# Calculated distance to the site's neighbours and maximum gap near the Fermi level for point defects in crystals that contain sulfur

Below are the distance to the site's neighbours and maximum gap near the Fermi level of 10 point defects in crystals that contain sulfur. They were calculated with VASP 6.6.1, using PBEsol.

| crystal | crystal structure | defect | mean distance to neighbours (Å) | max. gap near the Fermi level (eV) |
|---|---|---|---|---|
| SnPS3 | – | 16.7% Tl, sheet | 3.2511 | 1.384 |
| CdPbSeS | R3m | Bi-doped, cell of 28 atoms | 2.9085 | 0.505 |
| ScSbS3 | – | 14.3% Pb, sheet | 2.8358 | 1.133 |
| CdPb4SeS4 | Cm | 8.33% P | 2.8322 | 0.477 |
| CdZnS2 | P3m1 | Br-doped, cell of 36 atoms | 2.7326 | 1.263 |
| Hf3SeS5 | – | 5% As, sheet | 2.6600 | 0.638 |
| LaCuSO | P4/nmm | Se-doped, cell of 32 atoms | 2.5034 | 1.555 |
| PtS2 | – | 8.33% Al, sheet | 2.4205 | 1.684 |
| ZnS | I-4m2 | 6.25% P, −1% biaxial strain in the (001) plane | 2.2809 | 1.933 |
| SnS2 | – | O-doped, sheet, cell of 36 atoms | 2.1590 | 1.444 |

- Of all entries, the distance to the site's neighbours of SnPS3 with 16.7% Tl was largest (3.2511 Å), and that of O-doped SnS2 was smallest (2.1590 Å).
- A larger maximum gap near the Fermi level generally went together with a smaller distance to the site's neighbours.
- SnPS3 with 16.7% Tl was an exception when compared with CdPb4SeS4 with 8.33% P. Its maximum gap near the Fermi level was larger, 1.384 eV against 0.477 eV, and yet its distance to the site's neighbours was larger, 3.2511 Å against 2.8322 Å.